Calculated values (PET-MAD-S 1.6, UPET) of the mean nearest-neighbour distance and density are listed for 10 crystals of space group Pm-3n. The mean atomic mass follows directly from the formula and was not calculated.

```
crystal  mean atomic mass (u)  mean nearest-neighbour distance (Å)  density (g/cm³)
V                       50.94                                2.455             6.24
Ti3Cu                   51.79                                2.559             5.60
V3Ir                    86.26                                2.447            10.67
V3Pt                    86.98                                2.466            10.51
Cr3Ir                   87.05                                2.377            11.75
Nb3Ge                   87.84                                2.658             8.47
Mo                      95.95                                2.585            10.06
Zr3Sn                   98.10                                2.903             7.26
Nb3In                   98.38                                2.738             8.68
W                      183.84                                2.603            18.88
```

The largest mean nearest-neighbour distance belongs to Zr3Sn, at 2.903 Å. The smallest belongs to Cr3Ir, at 2.377 Å. Crystals with a larger mean nearest-neighbour distance mostly have a higher mean atomic mass as well. This does not hold for Ti3Cu and Cr3Ir. The mean nearest-neighbour distance of Ti3Cu, 2.559 Å, exceeds the 2.377 Å of Cr3Ir, but the mean atomic mass of Ti3Cu is lower: 51.79 u against 87.05 u. The mean nearest-neighbour distance of Mo, 2.585 Å, is close to that of W, 2.603 Å. Their mean atomic masses, 95.95 u and 183.84 u, are not.